The table below lists the ionisation energy and band gap of 16 films with (11-20) faces. All values were calculated with PBE+D3 in CP2K. The crystal structures were relaxed beforehand with PBEsol, a different method from the one used for the values here.

```
crystal          crystal structure             film  ionisation energy (eV)  band gap (eV)
MgZn3O4(11-20)                P3m1            4.9 Å                   5.864          1.904
SiGe2Sn(11-20)                 R3m  8.2 Å, H-capped                   4.546          1.056
Al2GaN3(11-20)                P3m1            6.2 Å                   5.707          2.218
Al2SbAs(11-20)                P3m1           10.4 Å                   5.050          1.054
AlGaBi2(11-20)                P3m1            8.9 Å                   4.428          0.637
Cd2TeSe(11-20)                 R3m            4.5 Å                   5.534          2.045
CaLiAlF6(11-20)               P312           10.0 Å                   8.619          6.303
InAlN2(11-20)                 P3m1            9.9 Å                   5.315          1.095
Al2AsP(11-20)                  R3m            9.9 Å                   5.432          0.855
ZnS(11-20)                     R3m            7.6 Å                   6.010          2.754
CsBrF6(11-20)                  R-3           11.9 Å                   8.237          3.891
SiGe3Sn2(11-20)               P3m1  6.3 Å, H-capped                   4.393          1.217
GaInSb2(11-20)                P3m1            6.7 Å                   4.811          0.498
MgGeAsP(11-20)                 R3m            8.0 Å                   4.946          0.401
Al2PN(11-20)                   R3m            8.6 Å                   5.012          0.716
CdO(11-20)                wurtzite            7.3 Å                   5.927          0.764
```

The highest ionisation energy in the table belongs to CaLiAlF6(11-20), at 8.619 eV. At the other end, SiGe3Sn2(11-20) has the lowest ionisation energy, at 4.393 eV. The band gap mostly follows the ionisation energy. Crystals whose ionisation energy is higher generally show a larger band gap. A case that breaks the pattern is Al2PN(11-20). Its ionisation energy of 5.012 eV is higher than the 4.393 eV of SiGe3Sn2(11-20), and yet its band gap, at 0.716 eV, is smaller than the 1.217 eV of SiGe3Sn2(11-20).